Every value in the table below is a calculated one: GPAW was used with PBE to obtain the surface energy and band gap of 12 films that contain fluorine.

```
crystal         crystal structure    film  surface energy (J/m²)  band gap (eV)
SrAgSeF(100)               P4/nmm   8.4 Å                  0.581           0.77
YTeF(100)                  P4/nmm  10.1 Å                  0.549           0.97
Cd3Br4F2(100)              I4/mmm   4.1 Å                  0.161           1.56
NaMnF4(001)                P2_1/c   8.4 Å                  0.239           1.62
ZnF2(110)                  rutile  13.6 Å                  0.371           3.04
CdF2(110)                fluorite   3.9 Å                  0.399           3.15
MgZnF4(100)                  Cmmm  13.4 Å                  0.452           4.32
Ca2PbF6(10-10)              P-3m1  10.4 Å                  0.507           4.64
BaSrF4(11-20)                R-3m   6.5 Å                  0.455           5.18
CaClF(11-20)             P6_3/mmc   3.9 Å                  0.281           5.43
BaF2(010)                    Pnma   6.2 Å                  0.463           5.59
LuF3(0001)                  P-3c1  10.3 Å                  0.417           6.72
```

The surface energy is highest for SrAgSeF(100) (0.581 J/m²) and lowest for Cd3Br4F2(100) (0.161 J/m²). The band gap and the surface energy seem to vary independently in this set of crystals, with no clear pattern linking them.